The table lists 10 crystals of three elements. For each, the transverse speed of sound and shear modulus come from PBE calculations run in VASP 6.6.1.

| crystal | transverse speed of sound (km/s) | shear modulus (GPa) |
|---|---|---|
| Al2CoCu (Heusler) | 3.288 | 63.64 |
| TiAl2Pt (Heusler) | 2.572 | 53.67 |
| LaOF (P4/nmm) | 2.820 | 46.84 |
| BaLiBi (P-6m2) | 1.785 | 18.21 |
| LiGa2Ni (Heusler) | 2.627 | 45.17 |
| Cd2PbSe3 (P-3m1) | 1.847 | 24.61 |
| GaFe3C (Pm-3m) | 3.508 | 95.81 |
| In2BAs3 (P3m1) | 2.148 | 24.45 |
| HfWC (P3m1) | 2.844 | 118.43 |
| YIn3N4 (Pm-3m) | 3.574 | 95.62 |

YIn3N4 has the highest transverse speed of sound in the table (3.574 km/s). The lowest transverse speed of sound belongs to BaLiBi (1.785 km/s). There is a tendency for the transverse speed of sound to be higher in crystals whose shear modulus is higher. Not every pair follows the tendency. HfWC has a higher shear modulus than YIn3N4 (118.43 GPa against 95.62 GPa), yet its transverse speed of sound of 2.844 km/s is lower than the 3.574 km/s of YIn3N4.